The table lists the band gaps of 12 crystals that contain arsenic, calculated with HSE06 in PySCF 2.15.1. The crystal structures had been relaxed with PBE before these calculations. The mean atomic mass follows from the formula alone and does not come from the calculations.

| crystal | structure | mean atomic mass (u) | band gap (eV) |
|---|---|---|---|
| Ga2AsP | P3m1 | 61.3 | 1.35 |
| Al3BAs2P2 | Pmm2 | 37.9 | 1.44 |
| Cd2AsCl | P3m1 | 83.8 | 0.00 |
| Al2In2As3P | Pmm2 | 67.4 | 1.36 |
| AlGaInAs3 | P3m1 | 72.7 | 0.52 |
| Al4SbAs2P | Amm2 | 51.3 | 1.33 |
| AlGa2As3 | P3m1 | 65.2 | 1.21 |
| Ga4SbAsP2 | P-42m | 67.2 | 0.80 |
| InAs | wurtzite | 94.9 | 0.00 |
| Al4Sb2AsP | Pm | 57.2 | 1.30 |
| RuSbAs | Pmn2_1 | 99.3 | 0.67 |
| RuAsP | Pmn2_1 | 69.0 | 1.12 |

Taking the 7 crystals that contain phosphorus as a group, their mean band gap is 1.24 eV. The remaining crystals average 0.48 eV. As a rule, a higher mean atomic mass goes with a smaller band gap, though the pattern is not strict. Al2In2As3P and Al4Sb2AsP go against this tendency. The mean atomic mass of Al2In2As3P is higher (67.4 u against 57.2 u), while its band gap is larger: 1.36 eV against 1.30 eV.